# Summary of band gap and ionisation energy across films that contain arsenic

I've put the band gap and ionisation energy of 13 films that contain arsenic into the table below. The figures come from RPBE calculations run in GPAW 26.7.0. Bear in mind that the structures were relaxed with a different method, PBEsol, before these runs.

| crystal | crystal structure | film | band gap (eV) | ionisation energy (eV) |
|---|---|---|---|---|
| Al5As2P3(010) | Imm2 | 9.8 Å | 1.0 | 5.5 |
| AlGa2AsP2(11-20) | P3m1 | 3.9 Å | 2.0 | 5.4 |
| AlAs(11-20) | wurtzite | 8.0 Å | 1.8 | 5.3 |
| AlInAsP(010) | Cc | 12.2 Å | 1.3 | 5.1 |
| Al2Ga4SbAsP4(11-20) | – | 8 Å, As at the surface | 1.0 | 5.1 |
| AlGa3As2P2(010) | Cm | 9.8 Å | 0.9 | 5.1 |
| In2SbAs(11-20) | P3m1 | 4.4 Å | 1.6 | 5.0 |
| GaIn2As2P(010) | Cm | 6.2 Å | 0.5 | 5.0 |
| Al2SbAs(110) | – | 9 Å, As at the surface | 0.9 | 4.8 |
| B2SbAs(11-20) | R3m | 8.9 Å | 0.4 | 4.6 |
| GaInAsN(11-20) | P3m1 | 7.2 Å | 0.3 | 4.5 |
| Mg2AsCl(11-20) | R3m | 10.9 Å | 0.8 | 4.5 |
| Cu2AsBr(11-20) | P3m1 | 5.3 Å | 0.4 | 4.2 |

Broadly, the larger the band gap, the higher the ionisation energy, though the rule is not strict. The trend breaks down for In2SbAs(11-20) and Al5As2P3(010). Although In2SbAs(11-20) has the larger band gap of the two (1.6 eV and 1.0 eV), its ionisation energy is lower than that of Al5As2P3(010) (5.0 eV and 5.5 eV). The band gap is largest for AlGa2AsP2(11-20), at 2.0 eV, and smallest for GaInAsN(11-20), at 0.3 eV. The mean band gap is 1.3 eV for the 7 crystals that contain aluminium and 0.7 eV for all the others.